Using SIESTA with PBE, we obtained the electron affinity, ionisation energy and band gap of 21 films that contain oxygen, listed in the table below. Before these calculations, all structures were relaxed with a different method, r2SCAN.

| crystal | crystal structure | film | electron affinity (eV) | ionisation energy (eV) | band gap (eV) |
|---|---|---|---|---|---|
| LaY3O6(11-20) | P3m1 | 7.4 Å | 0.823 | 4.034 | 3.21 |
| ZrTiO4(001) | P2_1 | 5.1 Å | 1.629 | 4.262 | 2.63 |
| Ca2PbO4(010) | Pbam | 4.9 Å | 2.774 | 4.617 | 1.84 |
| Ba2TaBiO6(010) | C2/m | 12.2 Å | 2.079 | 4.810 | 2.73 |
| MgO(110) | zinc blende | 16.3 Å | 2.251 | 5.239 | 2.99 |
| ZrHfO4(001) | P-42_1m | 12.9 Å | 1.839 | 5.387 | 3.55 |
| MgZn3Cd2O6(10-10) | P31m | 15.3 Å | 4.474 | 5.561 | 1.09 |
| BaZrO3(100) | I4/mcm | 11.9 Å | 2.124 | 5.621 | 3.50 |
| KNO3(11-20) | R3m | 5.5 Å | 2.477 | 5.788 | 3.31 |
| ScAlO3(11-20) | R-3 | 10.0 Å | 2.676 | 6.180 | 3.50 |
| HfTiO4(100) | Pmma | 5.8 Å | 4.017 | 6.304 | 2.29 |
| NaBrO3(001) | P2_13 | 10.0 Å | 2.090 | 6.495 | 4.40 |
| LaTaSiGeO8(100) | I-4m2 | 10.4 Å | 4.226 | 6.738 | 2.51 |
| MoPbO4(001) | I4_1/a | 12.0 Å | 4.182 | 6.804 | 2.62 |
| ZrO2(001) | P2_1/c | 10.3 Å | 3.330 | 6.835 | 3.50 |
| AlGaO3(010) | Cc | 5.6 Å | 3.776 | 6.975 | 3.20 |
| HfSiO4(010) | Cmmm | 6.6 Å | 5.144 | 7.215 | 2.07 |
| ZrGeO4(100) | Cmmm | 9.8 Å | 6.898 | 7.415 | 0.52 |
| HfSnO4(010) | P2_1/c | 9.6 Å | 5.195 | 7.642 | 2.45 |
| GeO2(110) | rutile | 12.5 Å | 6.176 | 7.722 | 1.55 |
| MgSb2O6(100) | P4_2/mnm | 9.5 Å | 6.304 | 8.034 | 1.73 |

No crystal in the table exceeds the band gap of NaBrO3(001), and none falls below that of ZrGeO4(100). In most pairs of crystals, the one with the larger band gap has the smaller electron affinity. Compare ScAlO3(11-20) and ZrTiO4(001): the band gap is 3.50 eV for ScAlO3(11-20) and 2.63 eV for ZrTiO4(001), while the electron affinity is 2.676 eV and 1.629 eV. Against the tendency, the electron affinity of ScAlO3(11-20) is larger. Likewise, ZrO2(001) has a larger band gap than Ba2TaBiO6(010) (3.50 eV against 2.73 eV), and still its electron affinity is larger: 3.330 eV for ZrO2(001), 2.079 eV for Ba2TaBiO6(010). LaY3O6(11-20) and AlGaO3(010) have nearly the same band gap, 3.21 eV and 3.20 eV, but clearly different electron affinities, 0.823 eV and 3.776 eV.